**Results for crystals of space group Pm-3m that contain nitrogen: minimum optical phonon frequency and density of states near the Fermi level**

The following table contains calculated values of the minimum optical phonon frequency and density of states near the Fermi level for 7 crystals of space group Pm-3m that contain nitrogen. The calculations were performed in VASP with r2SCAN.

| crystal | min. optical phonon at Γ (cm⁻¹) | DOS within 0.2 eV of the Fermi level (states/eV per atom) |
|---|---|---|
| HfIn3N4 | 100.9 | 0.262 |
| Y3InN | 114.5 | 0.393 |
| Cr3GaN | 94.0 | 0.920 |
| Ga4N | -140.8 | 0.501 |
| GaCd3N | -42.5 | 0.543 |
| Mn3RhN | -169.2 | 1.283 |
| Lu3InN | 111.7 | 0.382 |

Of the crystals in the table, Y3InN has the highest minimum optical phonon frequency, at 114.5 cm⁻¹, and Mn3RhN has the lowest, at -169.2 cm⁻¹. In general, crystals with a higher minimum optical phonon frequency have a lower density of states near the Fermi level, although the relation is not strict. One exception is Y3InN, compared with HfIn3N4. Although the minimum optical phonon frequency of Y3InN is higher (114.5 cm⁻¹ against 100.9 cm⁻¹), its density of states near the Fermi level (0.393 states/eV per atom) is higher than that of HfIn3N4 (0.262 states/eV per atom). A mean minimum optical phonon frequency of 109.0 cm⁻¹ is obtained for the 3 crystals that contain indium, against -64.6 cm⁻¹ for all others. Negative values in the phonon frequency table should be read as imaginary frequencies. Their presence means that the structure, as given, is not stable.